Computed ionisation energy and minimum direct gap in films that contain caesium

Calculations with LDA, performed in Quantum ESPRESSO 7.5, provide the ionisation energy and minimum direct gap of the 6 films that contain caesium gathered in the following table. The crystal structures entering these calculations had been relaxed with r2SCAN in a prior step.

```
crystal        crystal structure    film  ionisation energy (eV)  minimum direct gap (eV)
CsClO3(11-20)                R3m  12.7 Å                   6.598                      5.2
CsCN(010)                   Amm2  14.4 Å                   5.925                      4.6
CsCSN(100)                  Pnma  15.9 Å                   5.729                      4.1
CsICl2(10-10)               R-3m   7.2 Å                   6.077                      2.1
Cs2ZrI6(111)               Fm-3m  20.0 Å                   5.789                      1.8
Cs2O(11-20)                 R-3m   4.1 Å                   2.381                      0.9
```

On the whole, the ionisation energy is higher where the minimum direct gap is larger, although the trend is not strict. Among the departures from this tendency is CsCN(010). Its minimum direct gap of 4.6 eV exceeds the 2.1 eV of CsICl2(10-10), whereas its ionisation energy (5.925 eV) is lower than the 6.077 eV found for CsICl2(10-10). The highest ionisation energy in the table belongs to CsClO3(11-20) (6.598 eV), and the lowest to Cs2O(11-20) (2.381 eV).